### Computed distance to the site's neighbours and maximum gap near the Fermi level of selected point defects in crystals that contain germanium

Below are the distance to the site's neighbours and maximum gap near the Fermi level of 12 point defects in crystals that contain germanium. They were calculated, not measured. The method was PBEsol, and the program was GPAW.

```
crystal,crystal structure,defect,mean distance to neighbours (Å),max. gap near the Fermi level (eV)
GeSb2Te4,–,"In-doped, sheet, cell of 28 atoms",3.024,0.22
Si4Ge5Sn,Cm,"Sb-doped, cell of 30 atoms",2.649,0.28
Si2Ge,P-3m1,"Sb-doped, cell of 24 atoms",2.588,0.33
Si5Ge3,R3m,"Sb-doped, cell of 32 atoms",2.568,0.34
Si3Ge4Sn,Pmm2,"Al-doped, cell of 32 atoms",2.457,0.22
GeSnS4,–,"16.7% Al, sheet",2.450,0.94
Si11Ge3,R3m,"As-doped, cell of 42 atoms",2.438,0.29
GeSe2,I-42d,10% Al,2.400,1.11
Ge3N4,I-43d,8.33% Bi,2.173,0.23
SiGe,R-3m,"C-doped, −1% biaxial strain in the (0001) plane, cell of 28 atoms",2.017,0.39
Si3Ge3N8,P-6,6.25% O,1.927,2.54
GeO2,P3_121,16.7% N,1.851,1.53
```

No crystal in the table exceeds the distance to the site's neighbours of In-doped GeSb2Te4, which is 3.024 Å. None falls below that of GeO2 with 16.7% N, which is 1.851 Å. The table shows a tendency. A larger maximum gap near the Fermi level usually comes with a smaller distance to the site's neighbours. Compare Sb-doped Si5Ge3 with Ge3N4 with 8.33% Bi. Sb-doped Si5Ge3 has the larger maximum gap near the Fermi level of the two, 0.34 eV against 0.23 eV. Its distance to the site's neighbours is still larger, 2.568 Å against 2.173 Å. This pair is an exception.